Results for crystals that contain zirconium: electron–phonon coupling constant, minimum optical phonon frequency and Fermi velocity

The electron–phonon coupling constant, minimum optical phonon frequency and Fermi velocity of 9 crystals that contain zirconium were computed with r2SCAN. The unnamed code was used for all runs, and the table shows the results.

<table>
<tr><th>crystal</th><th>structure</th><th>electron–phonon coupling λ</th><th>min. optical phonon at Γ (cm⁻¹)</th><th>mean Fermi velocity (×10⁵ m/s)</th></tr>
<tr><td>ZrHfAsC</td><td>P3m1</td><td>1.228</td><td>143.40</td><td>3.274</td></tr>
<tr><td>MgZr3</td><td>I4/mmm</td><td>0.296</td><td>104.79</td><td>2.494</td></tr>
<tr><td>ZrVB2</td><td>P4/mmm</td><td>0.391</td><td>207.79</td><td>6.607</td></tr>
<tr><td>ZrHfN2</td><td>P-6m2</td><td>0.421</td><td>151.00</td><td>4.812</td></tr>
<tr><td>ZrVC2</td><td>P-6m2</td><td>0.373</td><td>269.85</td><td>4.151</td></tr>
<tr><td>ZrNbSi</td><td>P3m1</td><td>0.403</td><td>166.64</td><td>4.702</td></tr>
<tr><td>ZrVC2</td><td>R-3m</td><td>1.069</td><td>170.26</td><td>4.137</td></tr>
<tr><td>Zr2PC</td><td>P-3m1</td><td>1.587</td><td>168.61</td><td>3.278</td></tr>
<tr><td>Zr3Hf</td><td>Cu3Au type</td><td>1.190</td><td>97.34</td><td>4.497</td></tr>
</table>

At the top of the range in electron–phonon coupling constant is Zr2PC, with 1.587. At the bottom is MgZr3, with 0.296. The data give no clear trend between the electron–phonon coupling constant and the minimum optical phonon frequency. The mean electron–phonon coupling constant is 1.064 for the 4 crystals that contain carbon, and 0.540 for the others.